Computed elastic constant C33 and mean nearest-neighbour distance for crystals that contain iridium

Calculations with PET-OMat-S in UPET 0.3.1 gave the elastic constant C33 and mean nearest-neighbour distance listed here for 7 crystals that contain iridium.

```
crystal              C33 (GPa)  mean nearest-neighbour distance (Å)
NiIrSi4 (R-3m)             214                               2.3798
CuAgIr (P3m1)              263                               2.6660
Pd3Ir (P-3m1)              297                               2.7502
NiIr (P4/mmm)              320                               2.6002
NiCuIr (P3m1)              331                               2.5398
Al6Co2CuIr3 (P-3m1)        332                               2.5463
NiIrRu (I4mm)              343                               2.6147
```

NiIrRu had the highest elastic constant C33, 343 GPa, and NiIrSi4 the lowest, 214 GPa. Across the table, the elastic constant C33 gave no clear indication of the mean nearest-neighbour distance.